This table gives calculated values of the density of states near the Fermi level and work function for 8 films that contain nitrogen. The calculations used AM05 and were carried out in SIESTA. The calculations rest on crystal structures obtained beforehand by relaxation with r2SCAN.

```
crystal           crystal structure    film  DOS within 0.2 eV of the Fermi level (states/eV per atom)  work function (eV)
Ba2N(11-20)                    R-3m   9.8 Å                                                      0.375                 0.4
SrCaN(110)                     P2/m  12.6 Å                                                      0.261                 0.7
Hf6CN5(100)                    C2/m  13.5 Å                                                      0.245                 2.0
HfMoN2(11-20)                 P-6m2   3.6 Å                                                      0.689                 2.8
HfTiN(010)                     Cmmm   7.5 Å                                                      0.930                 3.0
Nb3CN2(001)                    Immm  18.8 Å                                                      0.432                 3.0
ZrHfN(100)                     Cmmm   3.7 Å                                                      0.776                 3.2
ScCu2N2Cl(11-20)              P-6m2   4.8 Å                                                      0.769                 4.5
```

- A higher density of states near the Fermi level is, for the most part, accompanied by a larger work function.
- One deviation concerns Ba2N(11-20) and Hf6CN5(100). The density of states near the Fermi level is higher for Ba2N(11-20), at 0.375 states/eV per atom against 0.245 states/eV per atom, but the work function of Ba2N(11-20), 0.4 eV, is smaller than that of Hf6CN5(100), 2.0 eV.
- Another exception concerns HfTiN(010), whose density of states near the Fermi level of 0.930 states/eV per atom is higher than the 0.769 states/eV per atom of ScCu2N2Cl(11-20), while its work function of 3.0 eV is nonetheless smaller than the 4.5 eV of ScCu2N2Cl(11-20).
- Among the crystals in the table, HfTiN(010) has the highest density of states near the Fermi level, at 0.930 states/eV per atom, and Hf6CN5(100) has the lowest density of states near the Fermi level, at 0.245 states/eV per atom.